**Crystals that contain germanium: densities of states near the Fermi level**

We calculated the densities of states near the Fermi level of 6 crystals that contain germanium. The method was rev-vdW-DF2, and the program was Quantum ESPRESSO. The crystal structures were relaxed beforehand with PBEsol. The mean atomic mass is given for reference. It is obtained from the formula, not from the calculations.

| crystal | structure | DOS within 0.2 eV of the Fermi level (states/eV per atom) | mean atomic mass (u) |
|---|---|---|---|
| SiGe2Pb | P3m1 | 0.14 | 95.1 |
| Si5Ge3Sn2 | R3m | 0.19 | 59.6 |
| GeSn5C4 | R3m | 0.32 | 71.4 |
| ZrSiGe2 | P3m1 | 0.45 | 66.1 |
| WSiGe | I4mm | 0.16 | 94.9 |
| SiGe2Sn | P3m1 | 0.06 | 73.0 |

Crystals with a higher density of states near the Fermi level tend to have a lower mean atomic mass. The trend is not strict. The trend does not hold for SiGe2Pb and SiGe2Sn. SiGe2Pb has a higher density of states near the Fermi level than SiGe2Sn (0.14 states/eV per atom and 0.06 states/eV per atom). Its mean atomic mass of 95.1 u is still higher than the 73.0 u of SiGe2Sn.